Calculated lattice parameter a and elastic constant C44 of crystals of space group R-3

The table lists the calculated lattice parameter a and elastic constant C44 of 13 crystals of space group R-3. All values were obtained with PBEsol in Quantum ESPRESSO 7.5.

| crystal | a (Å) | C44 (GPa) |
|---|---|---|
| LiNbO3 | 5.20 | 21.4 |
| CdPdF6 | 5.12 | 30.8 |
| NaAsF6 | 5.38 | 13.6 |
| ZnSiO3 | 4.76 | 26.9 |
| LiPF6 | 4.94 | 19.2 |
| MgSiO3 | 4.75 | 100.3 |
| ScAlGa2O6 | 5.11 | 77.0 |
| MgZrB2O6 | 4.76 | 66.6 |
| Si3GeO8 | 6.46 | 236.2 |
| CdSnF6 | 5.37 | 28.1 |
| Al3GaO6 | 4.84 | 73.7 |
| MgAg2C2O6 | 4.95 | 1.2 |
| ZnPdF6 | 4.99 | 43.3 |

Si3GeO8 shows the highest elastic constant C44 in the table, 236.2 GPa. The lowest elastic constant C44, 1.2 GPa, belongs to MgAg2C2O6. In this set, the lattice parameter a does not follow the elastic constant C44 in any clear way. Some of these crystals exist only on paper. Calculations like these do not show which of them can be made.